In the table, 10 point defects in crystals that contain tellurium appear with their distance to the site's neighbours, change in volume per atom and substitution energy. Each value was calculated with r2SCAN+D3(BJ)-ATM in the unnamed plane-wave code.

```
crystal        crystal structure                      defect  mean distance to neighbours (Å)  change in volume (%)  substitution energy (eV)
PtTeS                      P-3m1  Sb-doped, cell of 24 atoms                             2.66                  −0.1                       0.1
InCuTe2                    I-42d  Zn-doped, cell of 32 atoms                             2.66                   1.6                       0.3
ZnCu2GeTe4                   I-4  Ga-doped, cell of 40 atoms                             2.63                  −0.3                      −1.0
Zn3Cd2Te2S3                  R3m  Sb-doped, cell of 40 atoms                             2.62                  −0.3                       1.5
Ga4SnSb2Te                 I-42m  Se-doped, cell of 32 atoms                             2.61                  −1.3                      −0.3
Ga2CuAgTe2Se2                 C2  Sb-doped, cell of 40 atoms                             2.59                  −0.1                       1.1
Pt3Te4                      R-3m  Se-doped, cell of 28 atoms                             2.58                  −0.8                       0.1
Hf3Te2S4                    P3m1  Nb-doped, cell of 36 atoms                             2.53                  −1.1                       2.6
Mo2Te3Se                    P3m1  As-doped, cell of 24 atoms                             2.53                  −0.9                       1.2
GeBiTe3                    P-31m  Se-doped, cell of 30 atoms                             2.37                  −0.8                      −0.3
```

At one end of the range stood Zn-doped InCuTe2, with a change in volume per atom of 1.6 %, the largest change in volume per atom in the table. At the other end stood Se-doped Ga4SnSb2Te, with −1.3 %. When the crystals were compared by change in volume per atom and by distance to the site's neighbours, a larger change in volume per atom was mostly matched by a larger distance to the site's neighbours. This did not hold for Se-doped GeBiTe3 and Se-doped Ga4SnSb2Te. Although the change in volume per atom was larger for Se-doped GeBiTe3 (−0.8 %) than for Se-doped Ga4SnSb2Te (−1.3 %), the distance to the site's neighbours of Se-doped GeBiTe3 (2.37 Å) was smaller than that of Se-doped Ga4SnSb2Te (2.61 Å). We also recorded an exception for Sb-doped Ga2CuAgTe2Se2 against Ga-doped ZnCu2GeTe4. With change in volume per atom values of −0.1 % and −0.3 %, Sb-doped Ga2CuAgTe2Se2 was the one with the larger change in volume per atom, but its distance to the site's neighbours (2.59 Å) was smaller than that of Ga-doped ZnCu2GeTe4 (2.63 Å). The 3 crystals that contain copper had a mean change in volume per atom of 0.4 %, against −0.8 % for the rest. We treated the defects as neutral and referred their energies to the pure elements as the source and sink of atoms.